## Crystals that contain germanium: density and formation energy

Below are 12 crystals that contain germanium. For each one, the table shows the density and formation energy that come out of our r2SCAN calculations in the unnamed plane-wave code.

```
crystal	structure	density (g/cm³)	formation energy (eV/atom)
Mg4ZrGeO8	I-4	3.57	-2.7802
ZrSiGe2O8	Imm2	5.55	-2.4251
ScInGe2O7	C2	4.95	-2.3021
GeSnO4	Pc	4.19	-1.5853
ThPt2Ge2	P4/nmm	13.37	-0.9891
NiPd3Ir4Si5Ge3	Pm	10.63	-0.5414
CoPt3SiGe3	Pm	12.22	-0.4498
ZnAu2GeS4	I-42m	6.48	-0.2945
Pd2Ir2SiGe	P-6m2	13.70	-0.1475
CdGe2SnP4	I-4	4.51	0.0549
Si3Ge4Pb	R3m	5.12	0.1463
Si4Ge3Sn	Pm-3m	4.94	0.5134
```

Si4Ge3Sn has the highest formation energy in the table, 0.5134 eV/atom, and Mg4ZrGeO8 has the lowest, -2.7802 eV/atom. In this table, formation energy and density don't track each other in any clear way.